**Calculated band gaps of crystals of space group P6_3mc**

The following band gaps of 6 crystals of space group P6_3mc come from calculations I ran in VASP with PBE+D4. The geometries come from a prior relaxation with PBE. I did not calculate the mean atomic mass. It follows from the chemical formula.

```
crystal  band gap (eV)  mean atomic mass (u)
Al2GaN3          3.019                    28
ZnS              2.031                    49
CuO              0.000                    40
ZnO              0.656                    41
H4NF             5.944                     6
MgO              3.453                    20
```

Crystals with a larger band gap mostly have a lower mean atomic mass. The tendency does not hold for ZnS and CuO. Although ZnS has the larger band gap, 2.031 eV compared with 0.000 eV, its mean atomic mass of 49 u is higher than the 40 u of CuO. Of all entries, H4NF shows the largest band gap (5.944 eV) and CuO the smallest (0.000 eV).